Below are elastic constant C13, elastic constant C33 and elastic constant C11 of 16 crystals of two elements, all computed with optB88-vdW using VASP 6.6.1.

| crystal | structure | C13 (GPa) | C33 (GPa) | C11 (GPa) |
|---|---|---|---|---|
| NbRe2 | I4/mmm | 215.95 | 452.10 | 448.45 |
| BN | P-6m2 | -0.38 | 40.39 | 890.53 |
| CdBr2 | R-3m | 11.47 | 26.46 | 48.60 |
| GeO2 | rutile | 158.87 | 507.84 | 269.67 |
| InMo3 | P4/mmm | 133.34 | 192.60 | 231.43 |
| CO2 | rutile | 9.67 | 16.73 | 11.37 |
| NbMo2 | I4/mmm | 149.24 | 395.98 | 409.22 |
| Zn3Pt | P-6m2 | 83.88 | 169.80 | 131.69 |
| CS2 | rutile | 5.94 | 10.69 | 7.30 |
| BN | wurtzite | 58.23 | 1015.99 | 931.30 |
| GaN | P-6m2 | 19.83 | 29.55 | 389.72 |
| AlNi | R-3m | 89.24 | 316.80 | 206.57 |
| AlN | P-6m2 | 27.74 | 34.06 | 414.65 |
| CdI2 | R-3m | 9.23 | 23.68 | 41.62 |
| TiAl | P4/mmm | 84.54 | 170.06 | 193.40 |
| Al3Co2 | P-3m1 | 73.87 | 288.89 | 239.95 |

With 931.30 GPa, BN (wurtzite) tops the table in elastic constant C11. At the bottom is CS2, with 7.30 GPa. Broadly, a crystal with a higher elastic constant C33 also has a higher elastic constant C11. This does not hold for AlNi and AlN. Although AlNi has the higher elastic constant C33 (316.80 GPa against 34.06 GPa), its elastic constant C11 of 206.57 GPa is lower than the 414.65 GPa of AlN.